**Maximum atomic spin moment and maximum gap near the Fermi level computed for point defects in crystals that contain oxygen**

Calculations with HSE06 in the unnamed code were carried out for 15 point defects in crystals that contain oxygen, and the resulting maximum atomic spin moment and maximum gap near the Fermi level are tabulated below. The crystal structures were relaxed with r2SCAN before these calculations.

\begin{tabular}{lrrrr}
\hline
crystal & crystal structure & defect & max. spin moment of an atom (μB) & max. gap near the Fermi level (eV) \\
\hline
WO3 & Cmcm & H interstitial, cell of 33 atoms & 0.82 & 2.28 \\
Ba4Zr3SnO12 & P4/mmm & Zr vacancy (site 1 of 2), cell of 39 atoms & 0.64 & 2.30 \\
LiLa2FeO6 & R-3 & Fe-on-La antisite, cell of 40 atoms & 4.17 & 2.51 \\
BaNiO2 & Cmcm & Cu-doped, cell of 32 atoms & 0.65 & 2.63 \\
SrBiClO2 & Cmcm & 25\% Se & 0.47 & 2.89 \\
YVO4 & I4\_1/a & Ti-doped, cell of 24 atoms & 0.34 & 3.52 \\
BaTiO3 & Amm2 & In-doped, cell of 40 atoms & 0.11 & 3.74 \\
Zr3TiO8 & P-43m & 6.25\% N & 0.55 & 3.75 \\
SrSiO3 & C2/c & B-doped, cell of 30 atoms & 0.38 & 3.81 \\
TaInO4 & P2/c & 3.12\% H & 0.15 & 4.16 \\
ScNbO4 & P2/c & Sn-doped, cell of 48 atoms & 0.36 & 4.35 \\
Lu3GaO6 & R-3 & Ga vacancy (site 2 of 2), cell of 39 atoms & 0.37 & 4.72 \\
CaWO4 & I4\_1/a & Ta-doped, cell of 24 atoms & 0.33 & 4.79 \\
HfSiO4 & I4\_1/amd & Zn-doped, cell of 48 atoms & 0.36 & 6.17 \\
Li2O & antifluorite & H-doped, cell of 48 atoms & 0.02 & 6.27 \\
\hline
\end{tabular}

Among the crystals listed, the maximum gap near the Fermi level is largest for H-doped Li2O at 6.27 eV and smallest for the H interstitial in WO3 at 2.28 eV. Where the maximum atomic spin moment is larger, the maximum gap near the Fermi level is usually smaller. This does not hold for the Ga vacancy in Lu3GaO6 and In-doped BaTiO3. The maximum atomic spin moment of the Ga vacancy in Lu3GaO6 is larger, 0.37 μB against 0.11 μB, while its maximum gap near the Fermi level is larger, 4.72 eV against 3.74 eV. The tendency is likewise not followed by Zn-doped HfSiO4 when compared with TaInO4 with 3.12% H. With 0.36 μB against 0.15 μB, the maximum atomic spin moment of Zn-doped HfSiO4 is larger, while its maximum gap near the Fermi level of 6.17 eV is larger than the maximum gap near the Fermi level of 4.16 eV found for TaInO4 with 3.12% H.